## Distance to the site's neighbours and change in volume per atom calculated for cadmium-doped crystals

The table below gives distance to the site's neighbours and change in volume per atom for 15 cadmium-doped crystals. All values were obtained from PBEsol calculations carried out in GPAW.

```
crystal      crystal structure                                                                 defect  mean distance to neighbours (Å)  change in volume (%)
Zn                         hcp                                             Cd-doped, cell of 36 atoms                            2.767                  −1.6
AlGa3In2As6                 Pm                                             Cd-doped, cell of 24 atoms                            2.572                   1.3
GaInAs2                     Cm                                             Cd-doped, cell of 24 atoms                            2.589                  −0.6
AlInCO                    P3m1                                             Cd-doped, cell of 36 atoms                            2.275                   0.0
Li3Sb                 P6_3/mmc                                             Cd-doped, cell of 24 atoms                            2.949                   0.5
Au                         hcp                                             Cd-doped, cell of 36 atoms                            2.902                   0.2
Ga3InSb4                 P-43m                                             Cd-doped, cell of 32 atoms                            2.728                  −0.5
Ga2CS                       Cm  Cd-doped, +3.6% biaxial strain in the (10-10) plane, cell of 32 atoms                            2.250                   0.4
ReSi                     P2_13                                             Cd-doped, cell of 32 atoms                            2.785                   1.2
NaHF2                     R-3m                                             Cd-doped, cell of 32 atoms                            2.509                   4.1
Nb6BiSb                   Pm-3                                             Cd-doped, cell of 32 atoms                            2.948                   0.2
NaZnH3        cubic perovskite                                             Cd-doped, cell of 40 atoms                            2.603                   0.7
Al6Ag                      R-3                                             Cd-doped, cell of 28 atoms                            2.898                   1.2
GaAlSb2                    R3m                                             Cd-doped, cell of 28 atoms                            2.741                   0.8
Ga2HgTe4                   I-4                                             Cd-doped, cell of 35 atoms                            2.778                   0.3
```

Within this table, the change in volume per atom and the distance to the site's neighbours show no clear relation. The values of the change in volume per atom span a range between Cd-doped Zn, at −1.6 %, and Cd-doped NaHF2, at 4.1 %.